The band gaps given here for 8 crystals of space group P4/mmm are calculated values, obtained with HSE06 in PySCF 2.15.1. Relaxation of the crystal structures had been carried out with r2SCAN before these calculations. Unlike the other columns, the mean atomic mass is derived directly from the formula rather than calculated.

```
crystal      band gap (eV)  mean atomic mass (u)
Ge2Sn2TeSe3           0.00                  93.4
K2PdCl4               2.71                  46.6
Sn2Pb2TeSe3           0.00                 127.0
GePb3S4               0.69                 102.8
La2AsN                0.00                  91.7
ScAlN2                1.81                  25.0
ScInN2                1.25                  46.9
Sn3PbSe2S2            0.00                  98.2
```

A mean band gap of 0.00 eV is found for the 3 crystals that contain selenium. The others average 1.29 eV. A larger band gap is in general accompanied by a lower mean atomic mass. One departure is seen for GePb3S4, whose band gap of 0.69 eV is larger than the 0.00 eV of La2AsN, while its mean atomic mass of 102.8 u is higher than the 91.7 u of La2AsN.